Data set: maximum gap near the Fermi level and defect formation energy of point defects in crystals that contain tantalum

Here we report the maximum gap near the Fermi level and defect formation energy for 6 point defects in crystals that contain tantalum, all calculated with PBE using SIESTA.

| crystal | crystal structure | defect | max. gap near the Fermi level (eV) | defect formation energy (eV) |
|---|---|---|---|---|
| YTaO4 | P2/c | H interstitial, cell of 25 atoms | 3.515 | 2.10 |
| Na2TaNbO6 | R3 | Na vacancy (site 2 of 2), cell of 39 atoms | 2.466 | 4.31 |
| Li2TaNbO6 | R3 | Nb-on-Li antisite (site 1 of 2), cell of 40 atoms | 2.502 | 2.52 |
| LiTaNbAgO6 | C2 | Li interstitial, cell of 31 atoms | 2.283 | −0.76 |
| TaAgO3 | R-3c | Ta-on-Ag antisite, cell of 30 atoms | 0.868 | 0.69 |
| K2TaNbO6 | P4mm | O vacancy (next to 1 Nb), cell of 29 atoms | 1.670 | 5.67 |

The Ta-on-Ag antisite in TaAgO3 shows the smallest maximum gap near the Fermi level (0.868 eV), while the H interstitial in YTaO4 shows the largest (3.515 eV). Across these crystals, the maximum gap near the Fermi level and the defect formation energy do not relate in any obvious pattern.

Each defect energy describes a neutral defect whose atoms come from or go to the pure elements.